The table lists the distance to the site's neighbours and gap between filled and empty levels of 7 hafnium-doped crystals that contain tin, calculated with r2SCAN in the unnamed plane-wave code.

| crystal | crystal structure | defect | mean distance to neighbours (Å) | gap between filled and empty levels (eV) |
|---|---|---|---|---|
| ThPtSn | half-Heusler | Hf-doped, cell of 24 atoms | 2.7523 | 0.785 |
| Cu2ZnSnSe4 | I-4 | Hf-doped, cell of 32 atoms | 2.5355 | 0.366 |
| ZnCuAgSnSe4 | I-4 | Hf-doped, cell of 32 atoms | 2.5333 | 0.402 |
| Si3GeSn2N8 | Pm | Hf-doped, cell of 28 atoms | 1.9957 | 2.558 |
| WSnO5 | Cm | Hf-doped, cell of 42 atoms | 2.0527 | 2.488 |
| Cu2ZnSnS4 | I-42m | Hf-doped, cell of 32 atoms | 2.4092 | 0.575 |
| Si3Ge2SnN8 | Pm | Hf-doped, cell of 28 atoms | 2.0085 | 2.760 |

The gap between filled and empty levels ranges from 0.366 eV for Hf-doped Cu2ZnSnSe4 to 2.760 eV for Hf-doped Si3Ge2SnN8. Crystals with a larger distance to the site's neighbours mostly have a smaller gap between filled and empty levels. Hf-doped ThPtSn and Hf-doped ZnCuAgSnSe4 go against it. Although the distance to the site's neighbours of Hf-doped ThPtSn (2.7523 Å) is larger than that of Hf-doped ZnCuAgSnSe4 (2.5333 Å), its gap between filled and empty levels (0.785 eV) is larger than the 0.402 eV of Hf-doped ZnCuAgSnSe4.